The values in the table were not taken from experiment but calculated with r2SCAN in the unnamed plane-wave code: they gave the minimum direct gap and mean nearest-neighbour distance of 18 crystals that contain silicon. The mean atomic mass in the table was not a result of the calculations but followed directly from the formula.

| crystal | mean atomic mass (u) | minimum direct gap (eV) | mean nearest-neighbour distance (Å) |
|---|---|---|---|
| SiO2 (P1) | 20.03 | 6.528 | 1.61 |
| Mg2SiO4 (P-3m1) | 20.10 | 5.625 | 1.77 |
| Si5Ge (Amm2) | 35.51 | 0.762 | 2.36 |
| Si11Sn (R3) | 35.64 | 1.134 | 2.37 |
| Si4GePbN8 (Pm) | 36.02 | 2.056 | 1.77 |
| SiSn3O8 (Cmmm) | 42.68 | 2.109 | 1.90 |
| Si2Ge (P-3m1) | 42.93 | 1.314 | 2.38 |
| CaLa2SiO6 (R-3) | 44.20 | 4.780 | 1.97 |
| Si6GeSn (P-42m) | 44.98 | 0.325 | 2.41 |
| TiFe2Si (Heusler) | 46.91 | 0.840 | 2.44 |
| Ga2SiS (I-42d) | 49.90 | 1.866 | 2.39 |
| Sr3SiO (Pnma) | 61.39 | 0.575 | 2.68 |
| SiGe3 (P2/m) | 61.49 | 0.310 | 2.41 |
| SiGe3 (P-6m2) | 61.49 | 0.405 | 2.41 |
| Si5Sn3 (R3m) | 62.07 | 0.189 | 2.46 |
| Si2Ge3Sn (I-4m2) | 65.46 | 0.437 | 2.46 |
| SiGe2Sn (Pmn2_1) | 73.01 | 0.395 | 2.45 |
| Cs3La3Si2Br4 (Cc) | 99.27 | 0.882 | 3.14 |

At one end of the range stood Cs3La3Si2Br4, with a mean nearest-neighbour distance of 3.14 Å, the largest mean nearest-neighbour distance in the table. At the other end stood SiO2, with 1.61 Å. The table showed a tendency for the mean atomic mass to be higher in crystals whose mean nearest-neighbour distance was larger. For Sr3SiO compared with SiGe2Sn, the tendency was reversed. The mean nearest-neighbour distance was 2.68 Å against 2.45 Å, while the mean atomic mass was 61.39 u against 73.01 u, so Sr3SiO had the larger mean nearest-neighbour distance and still the lower mean atomic mass.